The following table holds results for 15 crystals of space group I4/mmm, namely their density and volume per atom. These were computed with r2SCAN in VASP.

```
crystal      density (g/cm³)  volume per atom (Å³)
YNi2B2C                 6.18                  10.7
Sc3In2N5                6.02                  12.0
MgC2                    2.20                  12.2
LuC2                    8.61                  12.8
BaTa2Bi2O9              9.15                  13.8
Cu4Ag5                  9.87                  14.8
MgHf4ZnI2N6             9.10                  14.9
Al2Pt                   9.21                  15.0
TaAl5Pt2                9.58                  15.3
Au8Pt                  18.90                  17.3
SrRh2Ge2                7.62                  19.1
LaPd2Ge2                8.48                  19.5
BaMg2P2                 3.43                  24.0
La3TeS2                 5.90                  28.5
Pb5Te2S3                7.70                  29.9
```

At 18.90 g/cm³, the density of Au8Pt is the highest in this set, while MgC2 has the lowest density, 2.20 g/cm³. In this table, the density and the volume per atom show no clear relation to each other. The relation used here is that density equals the mean atomic mass divided by the volume per atom. When mass is given in u and volume in Å³, a factor of 1.6605 converts this to g/cm³. Although SrRh2Ge2 and Pb5Te2S3 are close in density (7.62 g/cm³ and 7.70 g/cm³), their volume per atom is clearly not the same, at 19.1 Å³ for SrRh2Ge2 and 29.9 Å³ for Pb5Te2S3. If only the 3 crystals that contain platinum are considered, the mean density is 12.56 g/cm³. The remaining crystals give a mean of 7.02 g/cm³.